The maximum atomic spin moment and gap between filled and empty levels of point defects in crystals that contain oxygen

For this report I calculated the maximum atomic spin moment and gap between filled and empty levels of 9 point defects in crystals that contain oxygen with HSE06, using VASP 6.6.1, and the results are collected in the table. Before these calculations, I had relaxed the crystal structures with PBE.

| crystal | crystal structure | defect | max. spin moment of an atom (μB) | gap between filled and empty levels (eV) |
|---|---|---|---|---|
| Mn3Cd2O8 | P6_3mc | F-doped, cell of 26 atoms | 3.77 | 2.13 |
| Si2GeO6 | C2 | 16.7% N | 0.60 | 2.89 |
| LiNbMnO4 | P4_322 | N-doped, cell of 28 atoms | 4.54 | 1.30 |
| MgZn2O3 | P3m1 | Zn vacancy (site 2 of 2), +0.75% biaxial strain in the (0001) plane, cell of 23 atoms | 0.52 | 0.39 |
| Rb2Sn2O3 | R-3m | Rb vacancy (site 2 of 2), cell of 27 atoms | 0.06 | 0.00 |
| SnO2 | P4_2/mnm | Sn vacancy, cell of 23 atoms | 0.57 | 0.00 |
| SiO2 | I-42d | Al-doped, +1% biaxial strain in the (001) plane, cell of 24 atoms | 0.17 | 0.00 |
| Zr2HfTiO8 | I-42m | H interstitial, cell of 25 atoms | 0.87 | 0.98 |
| Mg2TiGeO6 | R3 | Mg-on-Ti antisite, cell of 40 atoms | 0.28 | 0.00 |

As far as I can see, the maximum atomic spin moment tends to be larger where the gap between filled and empty levels is larger, with some exceptions. An example that breaks the pattern is Si2GeO6 with 16.7% N compared with N-doped LiNbMnO4. Its gap between filled and empty levels (2.89 eV) is larger than that of N-doped LiNbMnO4 (1.30 eV), and still its maximum atomic spin moment (0.60 μB) is smaller than the 4.54 μB of N-doped LiNbMnO4.